**On the density and mean nearest-neighbour distance of crystals that contain oxygen**

Calculations with SevenNet-l3i5 in SevenNet provide the density and mean nearest-neighbour distance of the 12 crystals that contain oxygen gathered in the table below. Calculations of this kind do not show whether all of these crystals can actually be made, and some of them exist only on paper.

```
crystal     structure  density (g/cm³)  mean nearest-neighbour distance (Å)
PbTiO3           P4mm             7.12                                 1.99
Zr2HfGeO8          P1             6.69                                 1.97
KCu7O4           C2/m             5.13                                 1.91
FeSbO3            R3m             5.51                                 1.96
Ba3Ti2TaO9       Cmmm             6.78                                 2.18
BaMnO3       P6_3/mmc             5.93                                 2.14
GaInO3             Cm             6.19                                 1.98
Ti3VO8           Immm             4.21                                 1.95
ZnAlGaO4          R3m             5.03                                 1.94
NbBO4        I4_1/amd             5.03                                 1.58
AlGaBi2O6          R3             8.54                                 2.01
Zn3Ga2O6          R3m             5.63                                 1.98
```

Comparing the density with the mean nearest-neighbour distance, one finds that the two mostly rise together, a higher density going with a larger mean nearest-neighbour distance in most of the table. Compare PbTiO3 and BaMnO3. Although the density of PbTiO3 is higher (7.12 g/cm³ against 5.93 g/cm³), its mean nearest-neighbour distance (1.99 Å) is smaller than the 2.14 Å of BaMnO3. Another departure occurs between KCu7O4 and Ti3VO8. Here KCu7O4 combines the higher density, 5.13 g/cm³ as against 4.21 g/cm³, with a mean nearest-neighbour distance of 1.91 Å that is smaller than that of Ti3VO8 (1.95 Å).